# Table of elastic constant C13 and Young's modulus for crystals of three elements

This table gives elastic constant C13 and Young's modulus for 20 crystals of three elements. The values are not measured. They were calculated with PBEsol, using GPAW. The column with the mean atomic mass was not calculated. It is obtained from the formula of each crystal.

```
crystal           mean atomic mass (u)  C13 (GPa)  Young's modulus (GPa)
CrAgS2 (P-3m1)                   56.00         80                     47
Ba4Bi2O (I4/mmm)                140.47         20                     52
Ba4Sb2O (I4/mmm)                115.55         21                     56
Ge2SnS3 (P3m1)                   60.02         36                     78
Al3Sb2As (P3m1)                  66.56         32                     80
Ga2GeSe (I-42d)                  72.76         43                     80
CaCd2As2 (P-3m1)                 82.95         31                     80
Y4As2S3 (P-6m2)                  66.85         34                     83
SrPt2O6 (P-31m)                  63.75         62                     98
AlCuAg (P3m1)                    66.13         81                    105
SrNi2O6 (P-31m)                  33.44         78                    105
PbAs2O6 (P-31m)                  50.34         67                    150
HfSiC2 (P6_3mc)                  57.65        127                    150
NbSiBi (P4/nmm)                 109.99         78                    216
MgPbN2 (R-3m)                    64.88         57                    235
ZrSiS (P4/nmm)                   50.46         82                    238
Fe3RuSi4 (R3)                    47.62        140                    337
MnFeNi (P3m1)                    56.49        136                    387
TaRuN (P4/nmm)                   98.68        195                    423
TaW2C3 (P-6m2)                   97.44        172                    589
```

When the crystals are compared by elastic constant C13, those with a higher elastic constant C13 mostly also have a higher Young's modulus. Compare CrAgS2 and Y4As2S3. CrAgS2 has the higher elastic constant C13, 80 GPa against 34 GPa. Its Young's modulus, however, is lower: 47 GPa against 83 GPa. TaRuN has the highest elastic constant C13, 195 GPa. Ba4Bi2O has the lowest, 20 GPa. Split the table in two groups. The 4 crystals that contain arsenic have a mean elastic constant C13 of 41 GPa, and all others have a mean of 88 GPa.